### Crystals that contain chlorine: band gaps

The following 9 crystals that contain chlorine were calculated with PBE+D3(BJ) in Quantum ESPRESSO, and the table gives their band gaps. Unlike the other columns, the mean atomic mass is obtained from the formula and not computed.

\begin{tabular}{lrr}
\hline
crystal & band gap (eV) & mean atomic mass (u) \\
\hline
CaCl2 (CdI2 type) & 5.2 & 37 \\
MgCdCl4 (C2/m) & 3.9 & 46 \\
Cd2BrCl3 (P3m1) & 2.9 & 69 \\
CdHgBr2Cl2 (Pm) & 1.8 & 91 \\
SbSCl (Pnma) & 1.6 & 63 \\
Ag2ICl (P4mm) & 1.3 & 95 \\
CdHgAsCl (P3m1) & 0.0 & 106 \\
CuSbI2Cl2 (P3m1) & 0.0 & 85 \\
InBiPCl (R3m) & 0.0 & 98 \\
\hline
\end{tabular}

Crystals with a larger band gap tend to have a lower mean atomic mass, though not in every case. Ag2ICl and CuSbI2Cl2 do not follow this tendency. Ag2ICl has the larger band gap (1.3 eV against 0.0 eV), but its mean atomic mass (95 u) is higher than that of CuSbI2Cl2 (85 u).